We calculated the formation energies of 7 crystals of space group Pnnm with PET-MAD-S 1.6, using UPET 0.3.1, and list them in the table. The mean atomic mass needs no calculation of the crystal, since it follows from the formula alone.

\begin{tabular}{lrr}
\hline
crystal & mean atomic mass (u) & formation energy (eV/atom) \\
\hline
RuBi2 & 173.0 & 0.070 \\
RuSb2 & 114.9 & -0.278 \\
RuAs2 & 83.6 & -0.438 \\
OsP2 & 84.1 & -0.620 \\
RuP2 & 54.3 & -0.690 \\
Mg3B2S6 & 26.1 & -1.142 \\
CaF2 & 26.0 & -4.180 \\
\hline
\end{tabular}

On the whole, the formation energy is higher where the mean atomic mass is higher, although the rule is not strict. Not every pair fits, however. Compared with RuAs2, OsP2 has the higher mean atomic mass, 84.1 u against 83.6 u, and still its formation energy of -0.620 eV/atom is lower than the -0.438 eV/atom of RuAs2. Mg3B2S6 and CaF2 have nearly the same mean atomic mass, 26.1 u and 26.0 u, but clearly different formation energies, -1.142 eV/atom and -4.180 eV/atom.